In the table below, 11 point defects in crystals that contain molybdenum are listed together with their gap between filled and empty levels and maximum shift of a host atom, which were calculated with PBEsol using VASP 6.6.1.

| crystal | crystal structure | defect | gap between filled and empty levels (eV) | max. shift of a host atom (Å) |
|---|---|---|---|---|
| WMoO6 | P2_1 | Mo-on-W antisite (site 2 of 2), cell of 32 atoms | 1.46 | 0.08 |
| Na2MoO4 | spinel | O vacancy, cell of 27 atoms | 1.42 | 0.35 |
| W2MoSe2S4 | – | S vacancy (site 2 of 4), sheet, cell of 26 atoms | 1.23 | 0.08 |
| MgMoH2O5 | P-1 | O vacancy (site 3 of 5), cell of 35 atoms | 1.07 | 0.32 |
| Cd2WMoO8 | P2 | O vacancy (site 4 of 4), cell of 23 atoms | 1.00 | 0.87 |
| Li2HfMoO6 | R3 | F interstitial, cell of 41 atoms | 0.90 | 1.67 |
| Cd2MoSiO7 | Cm | O vacancy (site 4 of 5), cell of 32 atoms | 0.76 | 0.22 |
| W3MoO12 | P4 | W vacancy (site 2 of 3), cell of 31 atoms | 0.05 | 1.77 |
| MoSi2 | P6_222 | Mo-on-Si antisite, cell of 27 atoms | 0.00 | 0.08 |
| W2MoSi6 | C222 | W-on-Mo antisite, cell of 36 atoms | 0.00 | 0.01 |
| AlCuMo2O8 | P2 | O vacancy (site 2 of 4), cell of 23 atoms | 0.00 | 0.21 |

The values of the maximum shift of a host atom and of the gap between filled and empty levels show no evident relation to each other in this table. The 8 crystals that contain oxygen have a mean maximum shift of a host atom of 0.69 Å, the others one of 0.06 Å.